### Mean nearest-neighbour distance and density for a set of crystals of three elements

For 16 crystals of three elements, the mean nearest-neighbour distance and density were calculated with PBE using VASP 6.6.1, and the results are collected in the table below. Whereas the other quantities were calculated, the mean atomic mass is fixed by the chemical formula.

| crystal | structure | mean atomic mass (u) | mean nearest-neighbour distance (Å) | density (g/cm³) |
|---|---|---|---|---|
| BaSrPt10 | P6/mmm | 181.3 | 2.790 | 15.51 |
| NiCu2Pt | C2/m | 95.2 | 2.563 | 12.45 |
| InAu3O2 | Pmma | 123.0 | 2.116 | 10.15 |
| Al2CuPt | P4/mmm | 78.1 | 2.631 | 9.19 |
| Ca2Hg3Si | R-3m | 118.3 | 3.117 | 8.05 |
| Zr2TeN | Pmm2 | 81.0 | 2.533 | 7.28 |
| Co3NiSi4 | P2_1 | 43.5 | 2.326 | 6.57 |
| Si3Sn4C | P3m1 | 71.4 | 2.414 | 4.74 |
| MnZnSe2 | P3m1 | 69.6 | 2.514 | 4.65 |
| Sc5GaN6 | C2/m | 31.5 | 2.220 | 4.64 |
| LiNbO3 | R-3 | 29.6 | 1.947 | 4.29 |
| Sc3AlN4 | Pm-3m | 27.2 | 2.218 | 4.14 |
| ScAlO3 | R3c | 24.0 | 1.927 | 3.97 |
| Y2Si2O7 | P2_1/m | 31.5 | 1.739 | 3.96 |
| Mg2SiO4 | I4/mmm | 20.1 | 1.820 | 3.56 |
| Al5GaP6 | Cm | 32.5 | 2.381 | 2.59 |

The density and the mean atomic mass tend to increase together: crystals with a higher density mostly show a higher mean atomic mass. Compared with Al5GaP6, Sc3AlN4 has the higher density (4.14 g/cm³ against 2.59 g/cm³) and nevertheless the lower mean atomic mass (27.2 u against 32.5 u), contrary to the tendency. The lower density of Al5GaP6 compared with Sc3AlN4 follows entirely from the space its atoms occupy. The volume per atom of Al5GaP6 is 20.867 Å³, whereas that of Sc3AlN4 is 10.913 Å³, and this difference outweighs the heavier atoms of Al5GaP6, since density equals mean atomic mass divided by volume per atom.